## Calculated maximum atomic orbital moments of crystals that contain oxygen

For 20 crystals that contain oxygen, the table gives maximum atomic orbital moments. The values come from PBEsol+SOC calculations run in VASP 6.6.1. The crystal structures were relaxed beforehand with r2SCAN. Only the mean atomic mass is not calculated. It is fixed by the formula.

| crystal | max. orbital moment of an atom (μB) | mean atomic mass (u) |
|---|---|---|
| NaTi2O4 (Pnma) | 0.009 | 26 |
| TiVO4 (I4_1md) | 0.022 | 27 |
| TiVO4 (I-4m2) | 0.049 | 27 |
| VO2 (P4_2/mnm) | 0.024 | 28 |
| Ca2VO4 (I4/mmm) | 0.022 | 28 |
| ZrTiV2O8 (P1) | 0.036 | 31 |
| Ca2Co2O5 (P4/mmm) | 0.077 | 31 |
| Cu6SiO8 (F-43m) | 0.068 | 36 |
| MnCuO2 (I4_122) | 0.014 | 38 |
| BaNi4O8 (R-3m) | 0.081 | 38 |
| SrCo2O3 (Cmmm) | 0.127 | 42 |
| VCdO3 (I4/mcm) | 0.004 | 42 |
| MoO2 (rutile) | 0.067 | 43 |
| SrCrO2 (P4/mmm) | 0.033 | 43 |
| BaCu3O4 (Cmmm) | 0.011 | 49 |
| BaRuO3 (cubic perovskite) | 0.009 | 57 |
| Ba2TaFeO6 (Fm-3m) | 0.025 | 61 |
| VPb2O4 (I4/mmm) | 0.009 | 76 |
| Ba2Fe2Se2Br2O (I4/mmm) | 0.073 | 80 |
| CrWAsO (P4/nmm) | 0.033 | 82 |

In this table, mean atomic mass and maximum atomic orbital moment show no clear relation.